Films that contain arsenic: surface energy, electron affinity and band gap

Here we collect calculated values of the surface energy, electron affinity and band gap for 9 films that contain arsenic. Every value comes from PBEsol calculations run in the unnamed code.

| crystal | crystal structure | film | surface energy (J/m²) | electron affinity (eV) | band gap (eV) |
|---|---|---|---|---|---|
| Mn2As2O7(110) | C2/m | 15.7 Å | 0.4 | 4.69 | 0.420 |
| Al3AsP2(010) | Imm2 | 17.6 Å | 1.0 | 4.62 | 0.882 |
| In4As2PN(11-20) | R3m | 8.1 Å | 0.4 | 4.45 | 0.680 |
| AlAsN2O(010) | Cc | 5.8 Å | 1.6 | 4.38 | 1.791 |
| AlInAs2(11-20) | R3m | 10.4 Å | 0.6 | 4.33 | 0.797 |
| In3AsP2(11-20) | P3m1 | 10.5 Å | 0.6 | 4.15 | 0.920 |
| InAs(10-10) | wurtzite | 7.5 Å | 0.5 | 4.12 | 0.813 |
| In5As4P(100) | I-4 | 9.6 Å | 0.8 | 4.02 | 0.928 |
| BaCd2As2(10-11) | P-3m1 | 6.9 Å | 0.7 | 3.63 | 0.582 |

- Averaged over the 3 crystals that contain aluminium, the surface energy is 1.1 J/m². For the remaining crystals it is 0.6 J/m².
- As a general trend, a crystal with a higher surface energy tends to have a larger band gap too.
- Compare BaCd2As2(10-11) with InAs(10-10). The surface energy is 0.7 J/m² for BaCd2As2(10-11) and 0.5 J/m² for InAs(10-10), so BaCd2As2(10-11) has the higher surface energy, but its band gap is smaller: 0.582 eV against 0.813 eV.